Point defects in crystals that contain lead: distance to the site's neighbours and change in volume per atom

We start with a table of 12 point defects in crystals that contain lead. Its columns show the distance to the site's neighbours and change in volume per atom, each calculated with VASP at the rev-vdW-DF2 level.

| crystal | crystal structure | defect | mean distance to neighbours (Å) | change in volume (%) |
|---|---|---|---|---|
| SnPbO2 | Imma | 25% Al | 1.85 | -3.07 |
| Sn5PbO6 | P4mm | 20% Bi | 2.28 | -2.31 |
| Sn2PbO3 | P4/nmm | In-doped, cell of 24 atoms | 2.30 | -1.57 |
| SiPbSe3 | R3m | 14.3% Ga | 2.33 | 0.79 |
| SnPb3O4 | P4mm | Ag-doped, cell of 32 atoms | 2.39 | -0.92 |
| GePbPBr | Pmn2_1 | 12.5% Al | 2.40 | -0.40 |
| ZnPb2O3 | P4mm | 25% Tl | 2.47 | -5.74 |
| Sc2Pb2Se5 | P-3m1 | P-doped, cell of 36 atoms | 2.57 | -0.56 |
| SnPbTe2 | Amm2 | Al-doped, cell of 24 atoms | 2.83 | -1.24 |
| Pb2SeS | P4mm | Sb-doped, cell of 32 atoms | 2.94 | -0.33 |
| PbSe | rock salt | 6.25% I | 3.28 | 1.84 |
| Pb4Se3S | Pmm2 | 8.33% I | 3.31 | 1.63 |

The distance to the site's neighbours and the change in volume per atom tend to rise together in this table, although not without exception. Not every pair follows this. The change in volume per atom of Al-doped SnPbTe2 (-1.24 %) is smaller than that of SiPbSe3 with 14.3% Ga (0.79 %), even though Al-doped SnPbTe2 has a larger distance to the site's neighbours, 2.83 Å against 2.33 Å. Of the crystals in the table, PbSe with 6.25% I has the largest change in volume per atom, at 1.84 %, and ZnPb2O3 with 25% Tl has the smallest, at -5.74 %. The mean change in volume per atom is -2.72 % for the 5 crystals that contain oxygen, and 0.25 % for those that do not.